Calculated density and band gap for crystals of space group R3m that contain sulfur

We now look at 10 crystals of space group R3m that contain sulfur. Their density and band gap, as given below, come from WC calculations carried out in SIESTA.

```json
[
  {"crystal": "MgCdS2", "density (g/cm³)": 3.46, "band gap (eV)": 1.922},
  {"crystal": "Zn3Cd2S5", "density (g/cm³)": 4.55, "band gap (eV)": 1.518},
  {"crystal": "CuCSN", "density (g/cm³)": 2.97, "band gap (eV)": 2.135},
  {"crystal": "Mg2Zn3Se2S3", "density (g/cm³)": 3.70, "band gap (eV)": 1.911},
  {"crystal": "ZnPbSeS", "density (g/cm³)": 5.94, "band gap (eV)": 0.386},
  {"crystal": "MgPbS2", "density (g/cm³)": 4.31, "band gap (eV)": 1.210},
  {"crystal": "ZnGaPS", "density (g/cm³)": 4.13, "band gap (eV)": 1.844},
  {"crystal": "Be3Hg2SeS4", "density (g/cm³)": 5.61, "band gap (eV)": 0.000},
  {"crystal": "Co3Ge2SeS", "density (g/cm³)": 7.33, "band gap (eV)": 0.000},
  {"crystal": "CuInS2", "density (g/cm³)": 4.77, "band gap (eV)": 0.000}
]
```

Crystals with a higher density mostly have a smaller band gap, although this is a tendency rather than a strict rule. An exception appears with ZnPbSeS and CuInS2. The band gap of ZnPbSeS is larger (0.386 eV, against 0.000 eV for CuInS2), even though ZnPbSeS has the higher density (5.94 g/cm³, against 4.77 g/cm³). Averaged over the 4 crystals that contain selenium, the density is 5.65 g/cm³, compared with 4.03 g/cm³ for the remaining crystals. Among these crystals, Co3Ge2SeS has the highest density, at 7.33 g/cm³, and CuCSN the lowest density, at 2.97 g/cm³.